### A table of volume per atom, Grüneisen parameter and entropy at 298 K for crystals that contain iridium

This table gives calculated values of volume per atom, Grüneisen parameter and entropy at 298 K for 7 crystals that contain iridium. The calculations were done with PBEsol in VASP.

```
crystal,volume per atom (Å³),Grüneisen parameter at 300 K,entropy at 298 K (J/(K·mol of atoms))
Y4CuIr3 (Im-3m),19.5,1.7,41
V3Ir (Pm-3n),13.2,1.7,27
Al2CuIr (P-6m2),13.8,2.0,31
CuIr3 (Cu3Au type),13.6,2.7,38
TaIr3 (Cu3Au type),14.7,2.3,34
Hg2Ir (P4/mmm),21.1,1.7,46
Ni3IrSi8 (Pm-3m),13.5,1.7,22
```

The largest volume per atom in this table is that of Hg2Ir, 21.1 Å³, while the smallest is that of V3Ir, 13.2 Å³. In most cases, a crystal whose volume per atom is larger also has a higher entropy at 298 K. Compare Al2CuIr with CuIr3. Although Al2CuIr has the larger volume per atom of the two (13.8 Å³ and 13.6 Å³), its entropy at 298 K of 31 J/(K·mol of atoms) is lower than the 38 J/(K·mol of atoms) of CuIr3. Two crystals can share nearly the same volume per atom and still differ in entropy at 298 K: CuIr3 has 13.6 Å³ and 38 J/(K·mol of atoms), while Ni3IrSi8 has 13.5 Å³ and 22 J/(K·mol of atoms).